### Point defects in crystals that contain oxygen: maximum atomic spin moment and maximum gap near the Fermi level

The table lists 13 point defects in crystals that contain oxygen with their maximum atomic spin moment and maximum gap near the Fermi level. I calculated all values with PBEsol in VASP.

\begin{tabular}{lrrrr}
\hline
crystal & crystal structure & defect & max. spin moment of an atom (μB) & max. gap near the Fermi level (eV) \\
\hline
Ba2LaNbO6 & C2/m & Sr-doped, cell of 40 atoms & 0.060 & 3.1 \\
In2SiGeO7 & Cm & 25\% Mg & 0.174 & 2.7 \\
Sc2Ge2O7 & C2/m & Bi-doped, cell of 33 atoms & 0.197 & 2.3 \\
LaYAl2O6 & R32 & Hg-doped, cell of 40 atoms & 0.199 & 3.8 \\
MgZnCd2O4 & Pm & Mg vacancy, cell of 31 atoms & 0.244 & 0.7 \\
NaHO & P2\_1/m & 25\% F, +0.75\% biaxial strain in the (010) plane & 0.248 & 2.4 \\
Y2TaNbO8 & C2 & P-doped, cell of 24 atoms & 0.299 & 0.9 \\
Mg2ZnO3 & C2/m & Au-doped, cell of 36 atoms & 0.463 & 0.6 \\
AlGaIn2O6 & Cm & In vacancy (6-fold site), cell of 29 atoms & 0.537 & 1.5 \\
TiO2 & I4\_1/amd & 10\% V, +0.75\% biaxial strain in the (001) plane & 0.763 & 1.6 \\
MgZnSi2O6 & R3 & 12.5\% V & 0.949 & 2.3 \\
K2NiO2 & I4/mmm & Cu interstitial, −1\% biaxial strain in the (001) plane, cell of 26 atoms & 1.193 & 0.3 \\
MgZn2O3 & P3m1 & Mn-doped, cell of 36 atoms & 4.273 & 0.6 \\
\hline
\end{tabular}

Crystals with a larger maximum gap near the Fermi level mostly have a smaller maximum atomic spin moment, though not in every case. MgZnSi2O6 with 12.5% V and the Mg vacancy in MgZnCd2O4 do not fit the tendency. With 2.3 eV against 0.7 eV, MgZnSi2O6 with 12.5% V has the larger maximum gap near the Fermi level, while its maximum atomic spin moment of 0.949 μB is larger than the 0.244 μB of the Mg vacancy in MgZnCd2O4.